## Calculated ionisation energy, electron affinity, surface energy and minimum direct gap for films that contain potassium

Here are ionisation energy, electron affinity, surface energy and minimum direct gap for 10 films that contain potassium. None of these are measured. They were calculated with r2SCAN in GPAW.

```
crystal        crystal structure    film  ionisation energy (eV)  electron affinity (eV)  surface energy (J/m²)  minimum direct gap (eV)
KCl(110)               CsCl type   7.9 Å                     5.8                   0.808                  0.237                     5.01
RbKIBr(110)               P4/mmm   3.5 Å                     5.9                   1.120                  0.125                     4.78
KIO3(11-20)                  R3m   9.2 Å                     6.3                   2.774                  0.232                     3.62
K2Te(111)           antifluorite   4.8 Å                     3.5                   1.046                  0.163                     2.60
K2S(111)            antifluorite   4.3 Å                     3.2                   0.876                  0.204                     2.50
RbKS3(100)                Cmc2_1   7.4 Å                     4.7                   2.730                  0.287                     1.97
KBiS2(11-20)                R-3m  10.2 Å                     4.4                   3.029                  0.482                     1.42
KMgBi(100)                P4/nmm  12.2 Å                     3.7                   2.826                  0.444                     0.84
KCdSb(100)                P4/nmm   9.6 Å                     3.3                   2.503                  0.364                     0.79
K2PtC2(11-20)              P-3m1  10.2 Å                     2.3                   1.493                  0.397                     0.77
```

Compare surface energy and minimum direct gap. In most cases, the crystal with the higher surface energy has the smaller minimum direct gap. KCl(110) and K2Te(111) are one exception. The surface energy of KCl(110) is higher (0.237 J/m² against 0.163 J/m²). But its minimum direct gap is larger (5.01 eV against 2.60 eV). KBiS2(11-20) and KCdSb(100) are another exception. The surface energy of KBiS2(11-20) is higher, 0.482 J/m² against 0.364 J/m². Yet its minimum direct gap is larger: 1.42 eV against 0.79 eV. KBiS2(11-20) has the highest surface energy, at 0.482 J/m². RbKIBr(110) has the lowest, at 0.125 J/m².